## Table of volume per atom and density for crystals of space group P-43m that contain phosphorus

Below are the volume per atom and density of 6 crystals of space group P-43m that contain phosphorus. The values come from PBEsol+D3(BJ) calculations done in GPAW 26.7.0, not from measurement. No calculation was needed for the mean atomic mass, which is given by the formula.

```
crystal	volume per atom (Å³)	density (g/cm³)	mean atomic mass (u)
Al3GaP4	20.079	2.838	34
Ga4SbP3	21.847	4.689	62
Ga4As3P	21.799	5.091	67
Ga4BiP3	22.355	5.393	73
AlGa3P4	20.113	3.716	45
Ga4AsP3	20.663	4.488	56
```

As a rule, the volume per atom tends to be larger where the density is higher. Against the tendency, the volume per atom of Ga4As3P is smaller than that of Ga4SbP3 (21.799 Å³ against 21.847 Å³), even though Ga4As3P has the higher density (5.091 g/cm³ against 4.689 g/cm³). In this workflow the density is computed as mean atomic mass over volume per atom. For masses in u and volumes in Å³, the factor 1.6605 converts the result to g/cm³. The series Ga4AsP3 20.663 Å³, Ga4SbP3 21.847 Å³, Ga4BiP3 22.355 Å³ replaces one element by the next heavier member of its group, and the volume per atom grows each time. Of all entries, Ga4BiP3 has the largest volume per atom (22.355 Å³), while Al3GaP4 has the smallest (20.079 Å³).